Crystals of space group R3m: Young's modulus and elastic constant C12

The table covers 8 crystals of space group R3m. Their Young's modulus and elastic constant C12 were obtained from calculations with PBEsol in Quantum ESPRESSO.

| crystal | Young's modulus (GPa) | C12 (GPa) |
|---|---|---|
| ScZnAlO4 | 90.14 | 203.90 |
| Zn3CdSeS3 | 72.15 | 53.81 |
| InAlN2 | 194.57 | 103.64 |
| MgCdO2 | 78.28 | 78.48 |
| TiNbC | 90.57 | 135.93 |
| CsNO3 | 12.69 | 12.49 |
| MgAlInO4 | 176.41 | 130.53 |
| GaHgSbTe | 54.50 | 29.93 |

Where the elastic constant C12 is higher, the Young's modulus is usually higher too. Compare ScZnAlO4 and InAlN2: elastic constant C12 203.90 GPa and 103.64 GPa, Young's modulus 90.14 GPa and 194.57 GPa. Despite the higher elastic constant C12, ScZnAlO4 has the lower Young's modulus. The elastic constant C12 ranges from 12.49 GPa for CsNO3 to 203.90 GPa for ScZnAlO4. Averaged over the 3 crystals that contain aluminium, the elastic constant C12 is 146.02 GPa, against 62.13 GPa for the rest. Not all of these crystals are necessarily accessible in practice. Some have so far only been computed.